### Calculated surface energy and mean nearest-neighbour distance of films with (100) faces

Calculations with MACE-MPA-0+D3(BJ) in MACE give the surface energy and mean nearest-neighbour distance for the 19 films with (100) faces in the table below.

<table>
<tr><th>crystal</th><th>crystal structure</th><th>film</th><th>surface energy (J/m²)</th><th>mean nearest-neighbour distance (Å)</th></tr>
<tr><td>MgGeN2(100)</td><td>Pna2_1</td><td>8.3 Å</td><td>2.1</td><td>1.870</td></tr>
<tr><td>Mg4ZnO5(100)</td><td>C2/m</td><td>4.3 Å</td><td>3.3</td><td>1.888</td></tr>
<tr><td>HfTiO4(100)</td><td>C2</td><td>9.7 Å</td><td>1.2</td><td>1.894</td></tr>
<tr><td>ZrGeO4(100)</td><td>I-4m2</td><td>7.6 Å</td><td>0.9</td><td>1.898</td></tr>
<tr><td>HfGeO4(100)</td><td>Cmmm</td><td>13.2 Å</td><td>1.0</td><td>1.916</td></tr>
<tr><td>KLaTi2O6(100)</td><td>I-42m</td><td>10.9 Å</td><td>1.2</td><td>2.000</td></tr>
<tr><td>MgBi2O6(100)</td><td>P4_2/mnm</td><td>4.9 Å</td><td>1.0</td><td>2.068</td></tr>
<tr><td>CsCuO(100)</td><td>Cmcm</td><td>5.9 Å</td><td>0.3</td><td>2.171</td></tr>
<tr><td>K4IrO4(100)</td><td>I4/m</td><td>15.6 Å</td><td>0.7</td><td>2.240</td></tr>
<tr><td>ZrHfSe4(100)</td><td>I-4m2</td><td>10.5 Å</td><td>0.4</td><td>2.545</td></tr>
<tr><td>Al2Ru(100)</td><td>I4/mmm</td><td>9.5 Å</td><td>2.8</td><td>2.547</td></tr>
<tr><td>CdBiS2Br(100)</td><td>C2/m</td><td>13.3 Å</td><td>0.5</td><td>2.618</td></tr>
<tr><td>CdAg2SiTe4(100)</td><td>I-42m</td><td>12.5 Å</td><td>0.6</td><td>2.619</td></tr>
<tr><td>In3Ru(100)</td><td>P4_2/mnm</td><td>17.5 Å</td><td>1.6</td><td>2.674</td></tr>
<tr><td>In5Sb2As3(100)</td><td>I-4m2</td><td>6.7 Å</td><td>0.6</td><td>2.688</td></tr>
<tr><td>GaInSb2(100)</td><td>Pmn2_1</td><td>8.8 Å</td><td>0.6</td><td>2.695</td></tr>
<tr><td>ZnHg4Te5(100)</td><td>I-4m2</td><td>7.0 Å</td><td>0.3</td><td>2.749</td></tr>
<tr><td>Cd4HgTe5(100)</td><td>Imm2</td><td>9.4 Å</td><td>0.3</td><td>2.796</td></tr>
<tr><td>HgTe(100)</td><td>zinc blende</td><td>6.9 Å</td><td>0.3</td><td>2.798</td></tr>
</table>

Although Mg4ZnO5(100) and ZrGeO4(100) are nearly equal in mean nearest-neighbour distance, at 1.888 Å and 1.898 Å, they differ clearly in surface energy, at 3.3 J/m² and 0.9 J/m². On the whole, the surface energy is lower where the mean nearest-neighbour distance is larger, although this is a tendency and not a strict rule. One exception: Al2Ru(100) has a larger mean nearest-neighbour distance than ZrGeO4(100) (2.547 Å against 1.898 Å), while its surface energy is higher (2.8 J/m² against 0.9 J/m²). Of the crystals in the table, 3 contain magnesium. Their mean surface energy is 2.1 J/m², while that of the others is 0.8 J/m².